Computed minimum direct gap and mean nearest-neighbour distance of sheets that contain bismuth

For 8 sheets that contain bismuth, the minimum direct gap and mean nearest-neighbour distance were computed with VASP using r2SCAN+D3(BJ). The values are collected in the table below.

```
crystal                      form  minimum direct gap (eV)  mean nearest-neighbour distance (Å)
BiSbS3               single layer                     1.63                               2.5301
BiIO                     2 layers                     2.28                               2.6863
BiSb3Te3S3               2 layers                     0.53                               2.7961
BiSb3Te2Se4              3 layers                     0.79                               2.8249
BiSbTe2S     parallel, Te over Sb                     0.77                               2.9244
BiTeCl               single layer                     2.22                               2.9688
GeSnBi4Te8           single layer                     0.63                               3.0164
Bi2Te2Se     parallel, Te over Te                     0.81                               3.0184
```

Across these crystals, mean nearest-neighbour distance and minimum direct gap appear to vary independently of one another. The largest mean nearest-neighbour distance in the table, 3.0184 Å, belongs to Bi2Te2Se, whereas BiSbS3 has the smallest, 2.5301 Å.